Poisson's ratios of crystals of space group I-4m2 that contain oxygen

The values below are calculated, not measured. They give the Poisson's ratios of 11 crystals of space group I-4m2 that contain oxygen, from SevenNet-l3i5+D3(BJ) runs in SevenNet 0.13.0. Unlike the other columns, the mean atomic mass follows directly from the formula.

```
crystal     mean atomic mass (u)  Poisson's ratio
Sc2AsPO8                   26.98            0.301
HfSi2SnO8                  40.11            0.306
SiGeSn2O8                  38.84            0.309
Hf2SiGeO8                  48.81            0.314
LuNbSi2O8                  37.67            0.320
Zr2SiGeO8                  34.26            0.320
NbInSiGeO8                 36.37            0.338
NbInGe2O8                  40.08            0.339
Hf2SiSnO8                  52.65            0.347
Ti2SiGeO8                  27.04            0.353
ScTaO4                     48.32            0.373
```

The Poisson's ratio is highest for ScTaO4 (0.373) and lowest for Sc2AsPO8 (0.301). Knowing the Poisson's ratio of a crystal here does not tell us much about its mean atomic mass. The Poisson's ratio decreases steadily along Ti2SiGeO8 0.353, Zr2SiGeO8 0.320, Hf2SiGeO8 0.314. Here one element goes down a group of the periodic table.